For 10 sheets that contain tellurium, the mean nearest-neighbour distance and band gap given here come from PBE calculations run in the unnamed code.

| crystal | mean nearest-neighbour distance (Å) | band gap (eV) |
|---|---|---|
| TiPtTeSe3 | 2.522 | 0.00 |
| SrHfTe6 | 3.095 | 0.00 |
| Al4TeSeS2 | 2.397 | 1.54 |
| Al3Ga5Te2Se2S4 | 2.400 | 1.68 |
| Ga2TeS | 2.498 | 0.91 |
| In4TeSeS2 | 2.615 | 1.32 |
| Ga4TeSeS2 | 2.425 | 1.43 |
| ZrTiTeSe3 | 2.634 | 0.00 |
| Ga6Te3SeS2 | 2.507 | 1.03 |
| YGeSbTe4 | 2.974 | 0.00 |

- In general, the band gap is smaller where the mean nearest-neighbour distance is larger.
- Compare In4TeSeS2 with Ga2TeS: the mean nearest-neighbour distance is 2.615 Å against 2.498 Å, while the band gap is 1.32 eV against 0.91 eV, so the band gap of In4TeSeS2 is larger despite its larger mean nearest-neighbour distance.
- TiPtTeSe3 and Ga2TeS have nearly the same mean nearest-neighbour distance (2.522 Å and 2.498 Å) but clearly different band gaps (0.00 eV and 0.91 eV).
- Averaged over the 6 crystals that contain sulfur, the band gap is 1.32 eV, compared with 0.00 eV for the rest.